# Poisson's ratio, longitudinal speed of sound and maximum zone-centre phonon frequency without LO shift across crystals of three elements

The 20 crystals of three elements in the table below are compared by their Poisson's ratio, longitudinal speed of sound and maximum zone-centre phonon frequency without LO shift. Every entry is a calculated value, obtained with PBE as implemented in VASP 6.6.1.

```
crystal,Poisson's ratio,longitudinal speed of sound (km/s),"max. phonon at Γ, no LO shift (cm⁻¹)"
In2Cd2O5 (P6_3/mmc),0.3956,4.85,550.7
Ni2SiGe (Pmm2),0.3825,5.30,347.7
NiRuSi4 (P4/mmm),0.3702,6.39,382.3
KNbO3 (R3m),0.3566,5.65,586.0
VRuSi2 (P4/mmm),0.3565,6.62,363.8
Mg2ZnS3 (P3m1),0.3306,5.85,375.6
InFeO3 (cubic perovskite),0.3271,6.18,570.6
TiSiC2 (P6_3mc),0.3155,8.92,782.0
HgZnTe2 (P-4m2),0.3127,3.02,157.1
Ga2CO (P3m1),0.3031,6.15,633.4
Fe3Pd2Pt (P4/mmm),0.3001,5.02,242.4
V2Pb2O7 (Fd-3m),0.2944,5.76,665.6
Al3P2N (P3m1),0.2872,8.00,656.2
ZrNbN2 (P4/mmm),0.2806,7.77,507.3
TiCoSb (half-Heusler),0.2748,5.71,251.2
KInSn (half-Heusler),0.2719,2.91,153.8
GaIn5P6 (P31m),0.2713,4.85,331.0
Pb2SeS (R-3m),0.2591,3.39,181.9
GaAl3N4 (Pm),0.2441,9.36,715.8
SiGe5N8 (F-43m),0.1988,8.72,826.4
```

The highest Poisson's ratio in the table belongs to In2Cd2O5 (0.3956), the lowest to SiGe5N8 (0.1988). Within this set, Poisson's ratio and longitudinal speed of sound vary without an evident link.